Calculated mean nearest-neighbour distance and minimum direct gap for crystals that contain sulfur

For 8 crystals that contain sulfur, mean nearest-neighbour distance and minimum direct gap were calculated with PBE, using CP2K. The table gives the results. Unlike the other columns, the mean atomic mass needs no calculation. The formula fixes it.

\begin{tabular}{lrrrr}
\hline
crystal & structure & mean nearest-neighbour distance (Å) & mean atomic mass (u) & minimum direct gap (eV) \\
\hline
BaPb3Se2S2 & R-3m & 3.0937 & 122.6 & 0.88 \\
KZrCuS3 & Cmcm & 2.5066 & 48.3 & 0.63 \\
CdPbTeS & R3m & 2.9479 & 119.8 & 0.76 \\
CaSO4 & Pmn2\_1 & 1.6394 & 22.7 & 5.91 \\
Cd7Te2Se2S3 & Imm2 & 2.6449 & 92.6 & 0.32 \\
Ca2SnS4 & Ama2 & 2.5433 & 46.7 & 2.45 \\
Mg2TeS & R-3m & 2.7907 & 52.1 & 0.88 \\
ZnGa2S4 & I-4 & 2.3234 & 47.6 & 2.18 \\
\hline
\end{tabular}

As a rule, where the mean nearest-neighbour distance is larger, the mean atomic mass is higher too. The tendency does not always hold. For Ca2SnS4, the mean nearest-neighbour distance is larger than for KZrCuS3 (2.5433 Å against 2.5066 Å), and still its mean atomic mass is lower (46.7 u against 48.3 u). The mean nearest-neighbour distance ranges from 1.6394 Å for CaSO4 to 3.0937 Å for BaPb3Se2S2.